### Gap between filled and empty levels and maximum atomic spin moment for point defects in crystals that contain zinc

VASP was used with HSEsol to calculate the gap between filled and empty levels and maximum atomic spin moment of the 8 point defects in crystals that contain zinc tabulated below. Geometry relaxation was done separately with PBEsol, and the resulting structures were used as they stood.

| crystal | crystal structure | defect | gap between filled and empty levels (eV) | max. spin moment of an atom (μB) |
|---|---|---|---|---|
| MgZnO2 | P3m1 | Cu-doped, cell of 36 atoms | 2.729 | 0.78 |
| Mg3Zn3Se4S2 | P-4m2 | 16.7% Fe | 2.228 | 3.51 |
| Mg3Zn4O7 | Cm | 7.14% N | 1.561 | 0.55 |
| ZnO | P4_2/mnm | 25% Cu | 1.464 | 0.81 |
| Zn3Al2S6 | R3 | In-doped, cell of 33 atoms | 0.483 | 0.29 |
| MgZnTe2 | P-4m2 | Au-doped, cell of 32 atoms | 0.280 | 0.15 |
| MgZn2S3 | P3m1 | Zn vacancy (site 2 of 2), cell of 23 atoms | 0.084 | 0.33 |
| Mg5ZnO6 | Cmmm | Mg vacancy (site 1 of 3), cell of 23 atoms | 0.000 | 0.30 |

- At 3.51 μB, the maximum atomic spin moment of Mg3Zn3Se4S2 with 16.7% Fe is the largest in the table, whereas that of Au-doped MgZnTe2, at 0.15 μB, is the smallest.
- On the whole, gap between filled and empty levels and maximum atomic spin moment rise together: where the gap between filled and empty levels is larger, the maximum atomic spin moment tends to be larger as well.
- One counter-example is In-doped Zn3Al2S6, whose gap between filled and empty levels of 0.483 eV is larger than the 0.084 eV of the Zn vacancy in MgZn2S3. Even so, its maximum atomic spin moment is smaller, at 0.29 μB compared with 0.33 μB.